The table below lists densities for 19 crystals of two elements, calculated with revPBE+D3(BJ) in VASP. Mean atomic mass comes directly from the chemical formula, not from the calculations.

\begin{tabular}{lrrr}
\hline
crystal & structure & mean atomic mass (u) & density (g/cm³) \\
\hline
MnPt & P4/mmm & 125 & 14.3 \\
MoS2 & R3m & 53 & 5.4 \\
BAs & P4/mmm & 43 & 5.8 \\
SnSe & rock salt & 99 & 6.3 \\
WGe & rock salt & 128 & 12.9 \\
FeNi3 & Cu3Au type & 58 & 9.0 \\
TiO2 & P4\_2/mnm & 27 & 4.2 \\
SnO2 & P4\_2/mnm & 50 & 6.7 \\
MnSb & NiAs type & 88 & 7.8 \\
PbTe & CsCl type & 167 & 9.3 \\
PbS & CsCl type & 120 & 8.6 \\
SnO & P4/nmm & 67 & 6.5 \\
SnO2 & fluorite & 50 & 7.5 \\
LaP & rock salt & 85 & 5.3 \\
HgO & CsCl type & 108 & 13.3 \\
RbBr & rock salt & 83 & 3.3 \\
ZnS & zinc blende & 49 & 4.2 \\
CdTe & zinc blende & 120 & 5.8 \\
GaF & zinc blende & 44 & 3.0 \\
\hline
\end{tabular}

At the top of the density range is MnPt with 14.3 g/cm³. At the bottom is GaF with 3.0 g/cm³. The table shows a tendency for density to be higher where mean atomic mass is higher. An exception: CdTe has a mean atomic mass of 120 u against 58 u for FeNi3, so the higher value, but a density of 5.8 g/cm³ against 9.0 g/cm³, which is lower. With a volume per atom of 34.21 Å³ against 10.67 Å³, the atoms of CdTe take up more room than those of FeNi3. This more than compensates for their higher mass and makes CdTe the less dense crystal.